We calculated maximum shift of a host atom, defect formation energy, outward shift of the neighbours and gap between filled and empty levels for 12 point defects in crystals that contain selenium with PBE, running GPAW. The values follow.

| crystal | crystal structure | defect | max. shift of a host atom (Å) | defect formation energy (eV) | mean outward shift of neighbours (Å) | gap between filled and empty levels (eV) |
|---|---|---|---|---|---|---|
| Cd2HgSeS2 | P3m1 | Hg-on-Cd antisite (next to 1 S and 3 Se), cell of 24 atoms | 0.03 | 0.85 | 0.0 | 0.06 |
| KNaLi2Se2 | P4mm | Na-on-K antisite, cell of 24 atoms | 0.08 | 0.14 | 0.0 | 2.11 |
| InBi2SbTe3Se3 | – | Sb-on-Bi antisite (next to 4 Se and 2 Te), sheet, cell of 20 atoms | 0.09 | 0.31 | 0.0 | 0.66 |
| Al2SeS | Pmn2_1 | Se-on-S antisite, cell of 32 atoms | 0.11 | 0.42 | 0.1 | 1.76 |
| GeAsSe | – | Ge-on-As antisite, sheet, cell of 24 atoms | 0.27 | 0.98 | 0.1 | 0.38 |
| Cd8Te6SeS | Pmm2 | Cd vacancy (next to 1 Se and 3 Te), cell of 31 atoms | 0.28 | 2.72 | -0.2 | 0.00 |
| Ge2Sn4Te5Se | P3m1 | Ge-on-Te antisite (site 1 of 5), cell of 36 atoms | 0.33 | 1.53 | -0.3 | 0.00 |
| GeSnSe4 | – | Sn vacancy, sheet, cell of 35 atoms | 0.69 | 3.53 | -0.2 | 0.04 |
| CsAuSe | Cmcm | Cs-on-Au antisite, cell of 24 atoms | 0.74 | -0.18 | 0.4 | 1.65 |
| GaInSe2 | – | In vacancy, sheet, cell of 31 atoms | 0.78 | 2.82 | 0.0 | 0.00 |
| LiInSe2 | Pna2_1 | In vacancy, cell of 31 atoms | 1.00 | 4.01 | -0.5 | 0.11 |
| LiGaSe2 | R3m | Ga vacancy, cell of 27 atoms | 1.39 | 3.24 | -0.3 | 0.07 |

Broadly, gap between filled and empty levels falls as defect formation energy rises. An exception is the In vacancy in LiInSe2. Its defect formation energy, 4.01 eV, is higher than that of the Ge-on-Te antisite in Ge2Sn4Te5Se, 1.53 eV, but its gap between filled and empty levels, 0.11 eV, is larger than the 0.00 eV of the Ge-on-Te antisite in Ge2Sn4Te5Se. The defects carry no charge, and their energies assume exchange of atoms with the pure elements.